# Computed Poisson's ratio and density of selected crystals that contain selenium

Listed here are 6 crystals that contain selenium with their Poisson's ratio and density. The values were calculated with vdW-DF3-opt2, using Quantum ESPRESSO 7.5.

```
crystal     structure  Poisson's ratio  density (g/cm³)
GaAgSe2         P-4m2            0.368            5.572
Ca3SnSe4        Pm-3m            0.247            4.447
GaInSe3      P6_3/mmc            0.380            5.604
HgCdSe2         P-4m2            0.377            6.634
HgSe      zinc blende            0.383            7.760
CdSe      zinc blende            0.369            5.477
```

A higher density generally goes with a higher Poisson's ratio in this table, with some exceptions. The tendency does not hold for GaAgSe2 and CdSe. With a density of 5.572 g/cm³, GaAgSe2 exceeds CdSe (5.477 g/cm³), while its Poisson's ratio of 0.368 is lower than the 0.369 of CdSe.